In this table you will find 6 crystals of three elements. I computed their mean nearest-neighbour distance, effective electron mass, effective hole mass and formation energy with r2SCAN, running VASP.

```
crystal     structure  mean nearest-neighbour distance (Å)  electron mass (mₑ)  hole mass (mₑ)  formation energy (eV/atom)
HfSnO3            R3m                               2.0572                 0.4             0.9                     -2.7868
YBiO3           P-3m1                               2.3309                 0.6             1.0                     -2.5315
Na3TaS4         I-43m                               2.5235                 1.3             0.9                     -1.3278
HgPb5S6         P-6m2                               2.7963                 0.3             0.3                     -0.4672
Ga2GeS          I-42d                               2.4198                 0.1             0.3                     -0.3787
LiAlSn   half-Heusler                               2.7722                 0.3             0.1                     -0.2471
```

Where the effective hole mass is larger, the formation energy is mostly lower. Not every pair fits. For YBiO3 and HfSnO3 the effective hole mass is 1.0 mₑ and 0.9 mₑ, the formation energy -2.5315 eV/atom and -2.7868 eV/atom, so YBiO3 has the higher formation energy in spite of its larger effective hole mass. If I average the formation energy over the 3 crystals that contain sulfur, I get -0.7246 eV/atom. For the rest the mean is -1.8551 eV/atom.